Listed here are 9 films with (100) faces with their ionisation energy, electron affinity and band gap, calculated at the revPBE level using GPAW 26.7.0. I took the structures from an earlier relaxation with PBE.

<table>
<tr><th>crystal</th><th>crystal structure</th><th>film</th><th>ionisation energy (eV)</th><th>electron affinity (eV)</th><th>band gap (eV)</th></tr>
<tr><td>Pb5Te2Se3(100)</td><td>C2/m</td><td>6.5 Å</td><td>4.22</td><td>3.849</td><td>0.369</td></tr>
<tr><td>HfO2(100)</td><td>P4_2/nmc</td><td>9.0 Å</td><td>4.88</td><td>1.750</td><td>3.126</td></tr>
<tr><td>ZrO2(100)</td><td>P4_2/nmc</td><td>9.1 Å</td><td>4.92</td><td>2.022</td><td>2.895</td></tr>
<tr><td>Al2GaAs3(100)</td><td>–</td><td>8 Å, As at the surface</td><td>5.18</td><td>3.991</td><td>1.187</td></tr>
<tr><td>AlGa4P5(100)</td><td>Imm2</td><td>3.9 Å</td><td>5.65</td><td>3.561</td><td>2.093</td></tr>
<tr><td>Al4GaAs2P3(100)</td><td>Imm2</td><td>4.0 Å</td><td>5.72</td><td>3.566</td><td>2.157</td></tr>
<tr><td>MgSiO3(100)</td><td>C2/m</td><td>18.8 Å</td><td>7.58</td><td>3.063</td><td>4.515</td></tr>
<tr><td>TiO2(100)</td><td>Pbcn</td><td>6.9 Å</td><td>7.68</td><td>5.114</td><td>2.561</td></tr>
<tr><td>GeO2(100)</td><td>Pbcn</td><td>8.8 Å</td><td>8.24</td><td>6.527</td><td>1.712</td></tr>
</table>

MgSiO3(100) has the largest band gap in the table, at 4.515 eV, while Pb5Te2Se3(100) has the smallest, at 0.369 eV. A larger electron affinity usually goes with a smaller band gap in this table. The tendency does not hold for TiO2(100) and Pb5Te2Se3(100). The electron affinity is 5.114 eV for TiO2(100) and 3.849 eV for Pb5Te2Se3(100), so it is larger for TiO2(100), whereas the band gap of TiO2(100) (2.561 eV) is larger than that of Pb5Te2Se3(100) (0.369 eV).